Each of the 11 crystals of the NiAs type that contain tellurium in the table was calculated with PBE using GPAW, and the columns give their mean nearest-neighbour distance, lattice parameter c and density.

| crystal | mean nearest-neighbour distance (Å) | c (Å) | density (g/cm³) |
|---|---|---|---|
| PbTe | 3.2982 | 7.949 | 7.77 |
| InTe | 3.1501 | 7.672 | 6.47 |
| YTe | 3.0976 | 7.619 | 6.09 |
| CdTe | 3.0662 | 7.132 | 6.91 |
| MgTe | 2.9848 | 6.871 | 4.74 |
| ScTe | 2.9476 | 6.986 | 5.60 |
| ZrTe | 2.9274 | 7.915 | 7.59 |
| PtTe | 2.8264 | 5.629 | 12.06 |
| PdTe | 2.8211 | 5.732 | 8.84 |
| NiTe | 2.6536 | 5.275 | 8.38 |
| CoTe | 2.6127 | 5.287 | 8.88 |

- Of the crystals listed, PbTe has the largest lattice parameter c, 7.949 Å, and NiTe the smallest, 5.275 Å.
- If the crystals are compared in pairs, the one with the larger mean nearest-neighbour distance mostly has the larger lattice parameter c too.
- CdTe and ZrTe go against this trend. CdTe has the larger mean nearest-neighbour distance of the two (3.0662 Å against 2.9274 Å), yet its lattice parameter c, 7.132 Å, is smaller than that of ZrTe, 7.915 Å.
- Exchanging one element for its heavier neighbours in the same group gives no steady trend in the lattice parameter c, as NiTe 5.275 Å, PdTe 5.732 Å, PtTe 5.629 Å shows.